## Distance to the site's neighbours, maximum atomic spin moment and density of states near the Fermi level of point defects in crystals that contain iridium

This table holds distance to the site's neighbours, maximum atomic spin moment and density of states near the Fermi level for 11 point defects in crystals that contain iridium. The calculations used PBE as implemented in VASP.

```
crystal,crystal structure,defect,mean distance to neighbours (Å),max. spin moment of an atom (μB),DOS within 0.4 eV of the Fermi level (states/eV per atom)
IrRu4,P-3m1,4.17% Mn,2.6645,0.959,0.894
Co3Ir,P6_3/mmc,"Cu-doped, cell of 24 atoms",2.5493,1.604,1.266
Cu3Pt2Ir,P3m1,12.5% Ga,2.6948,0.006,0.757
Ti3Ir,Pm-3n,"Fe-doped, cell of 32 atoms",2.7701,0.285,1.374
Ir,hcp,6.25% Mn,2.7178,2.909,1.201
IrRu3O8,Pmmm,"Fe-doped, cell of 24 atoms",1.9383,1.227,0.612
CoIr,P4/nmm,6.25% Mn,2.7002,3.145,1.195
TiIrO4,Cmmm,"Fe-doped, cell of 24 atoms",1.9165,1.438,0.441
Pd2Ir,CdI2 type,"Co-doped, cell of 27 atoms",2.7312,1.949,1.511
Mn3Al3Ir2,P-6m2,16.7% Zn,2.6674,3.532,0.525
AlCoIr2,P-3m1,"Ni-doped, cell of 32 atoms",2.6911,1.771,0.850
```

In this set, the distance to the site's neighbours does not follow the maximum atomic spin moment in any clear way. Mn3Al3Ir2 with 16.7% Zn has the largest maximum atomic spin moment, at 3.532 μB. Cu3Pt2Ir with 12.5% Ga has the smallest maximum atomic spin moment, at 0.006 μB.